## Films that contain ruthenium and their calculated surface energy and mean nearest-neighbour distance

The following table summarises the surface energy and mean nearest-neighbour distance of 10 films that contain ruthenium, each calculated with PET-OMat-S as implemented in UPET 0.3.1.

```
crystal,crystal structure,film,surface energy (J/m²),mean nearest-neighbour distance (Å)
TiRu(110),CsCl type,8.7 Å,2.5,2.6012
NiRuSiGe(100),P2_1,14.0 Å,1.4,2.4062
RuMoGe2(100),P2_1,14.7 Å,1.8,2.4864
Al3NiRu(110),I4mm,8.6 Å,1.6,2.4896
Al2NiRu(110),P4/mmm,8.5 Å,1.9,2.5047
Al2Ru(110),antifluorite,8.2 Å,1.4,2.5047
NiRu5(100),Pmn2_1,6.8 Å,3.0,2.5366
RuMo(11-20),R-3m,6.9 Å,2.5,2.6132
RhRu5(100),C2/m,19.6 Å,2.5,2.6285
VRu(110),CsCl type,8.4 Å,2.2,2.5314
```

If the table is split into the 3 crystals that contain aluminium and the others, the mean surface energy is 1.6 J/m² for the first group and 2.3 J/m² for the second. In most cases, a higher surface energy goes together with a larger mean nearest-neighbour distance. RuMoGe2(100) is an exception to this trend: its surface energy is higher than that of Al2Ru(110) (1.8 J/m² against 1.4 J/m²), yet its mean nearest-neighbour distance is smaller (2.4864 Å against 2.5047 Å). The tendency is broken again by NiRu5(100) and RuMo(11-20). For NiRu5(100) we find a higher surface energy than for RuMo(11-20), namely 3.0 J/m² against 2.5 J/m², and yet a mean nearest-neighbour distance of 2.5366 Å, which is smaller than the 2.6132 Å found for RuMo(11-20).